Computed density and maximum zone-centre phonon frequency without LO shift, crystals of space group C2/m

This table holds the density and maximum zone-centre phonon frequency without LO shift of 11 crystals of space group C2/m, calculated with MACE-MPA-0+D3(BJ) in MACE 0.3.16. Unlike the other columns, the mean atomic mass follows directly from the formula.

| crystal | mean atomic mass (u) | density (g/cm³) | max. phonon at Γ, no LO shift (cm⁻¹) |
|---|---|---|---|
| CuPH2O2 | 21.42 | 3.1 | 2301 |
| Si3CO8 | 18.69 | 3.9 | 994 |
| Sc2Ge2O7 | 31.56 | 4.1 | 943 |
| Sr2TaBiO6 | 66.12 | 7.3 | 721 |
| LaAlCu2O4 | 44.62 | 5.4 | 694 |
| LaAlAu2O4 | 77.98 | 8.9 | 640 |
| LaAlAg2O4 | 55.70 | 6.3 | 617 |
| La3Sc2N5 | 57.67 | 6.3 | 493 |
| Mg3Zn2Pb3S8 | 67.61 | 5.5 | 330 |
| ScCuBr4 | 71.35 | 4.5 | 265 |
| Bi4Se3S3 | 116.90 | 7.2 | 248 |

Sorting by maximum zone-centre phonon frequency without LO shift roughly reverses the order by mean atomic mass, since higher maximum zone-centre phonon frequencies without LO shift tend to come with lower mean atomic masses. I note Sr2TaBiO6 against LaAlAg2O4 as an exception: the maximum zone-centre phonon frequency without LO shift is 721 cm⁻¹ vs. 617 cm⁻¹, so the maximum zone-centre phonon frequency without LO shift of Sr2TaBiO6 is higher, while its mean atomic mass, 66.12 u, is higher than the 55.70 u I get for LaAlAg2O4. Down one group, with everything else fixed, the maximum zone-centre phonon frequency without LO shift goes up at some steps and down at others: LaAlCu2O4 694 cm⁻¹, LaAlAg2O4 617 cm⁻¹, LaAlAu2O4 640 cm⁻¹.